## Crystals that contain silicon, calculated Young's modulus and volume per atom

The table lists 13 crystals that contain silicon with their Young's modulus and volume per atom, calculated with CHGNet 0.3.0 in the chgnet package.

```json
[
  {"crystal": "NbSi2", "structure": "P6_222", "Young's modulus (GPa)": 76.64, "volume per atom (Å³)": 14.76},
  {"crystal": "SiO2", "structure": "P3_221", "Young's modulus (GPa)": 88.62, "volume per atom (Å³)": 13.82},
  {"crystal": "SiO2", "structure": "P6_222", "Young's modulus (GPa)": 91.36, "volume per atom (Å³)": 14.06},
  {"crystal": "Mg2Si", "structure": "antifluorite", "Young's modulus (GPa)": 22.77, "volume per atom (Å³)": 21.46},
  {"crystal": "WSi2", "structure": "P6_422", "Young's modulus (GPa)": 65.66, "volume per atom (Å³)": 13.61},
  {"crystal": "GeSiC2", "structure": "P-4m2", "Young's modulus (GPa)": 130.84, "volume per atom (Å³)": 11.29},
  {"crystal": "Lu2Si2O7", "structure": "C2/m", "Young's modulus (GPa)": 152.45, "volume per atom (Å³)": 12.70},
  {"crystal": "TaSi2", "structure": "P6_222", "Young's modulus (GPa)": 94.93, "volume per atom (Å³)": 14.67},
  {"crystal": "SiGe3C4", "structure": "P-43m", "Young's modulus (GPa)": 102.65, "volume per atom (Å³)": 11.73},
  {"crystal": "MoSi2", "structure": "I4/mmm", "Young's modulus (GPa)": 115.10, "volume per atom (Å³)": 13.59},
  {"crystal": "Si3GeC4", "structure": "P-43m", "Young's modulus (GPa)": 135.13, "volume per atom (Å³)": 10.85},
  {"crystal": "MoSi2", "structure": "P6_222", "Young's modulus (GPa)": 83.02, "volume per atom (Å³)": 13.59},
  {"crystal": "ZrWSi2O8", "structure": "Pm", "Young's modulus (GPa)": 202.29, "volume per atom (Å³)": 10.30}
]
```

A larger volume per atom tends to go with a lower Young's modulus, though not in every case. An exception is TaSi2: its volume per atom is larger than that of WSi2 (14.67 Å³ against 13.61 Å³), yet its Young's modulus is higher (94.93 GPa against 65.66 GPa). The tendency is also not followed by SiO2 (P6_222) when compared with MoSi2 (P6_222). Although a larger volume per atom is recorded for SiO2 (P6_222) (14.06 Å³, against 13.59 Å³ for MoSi2 (P6_222)), its Young's modulus of 91.36 GPa is higher than that of MoSi2 (P6_222), which is 83.02 GPa. The Young's modulus ranges from 22.77 GPa for Mg2Si to 202.29 GPa for ZrWSi2O8.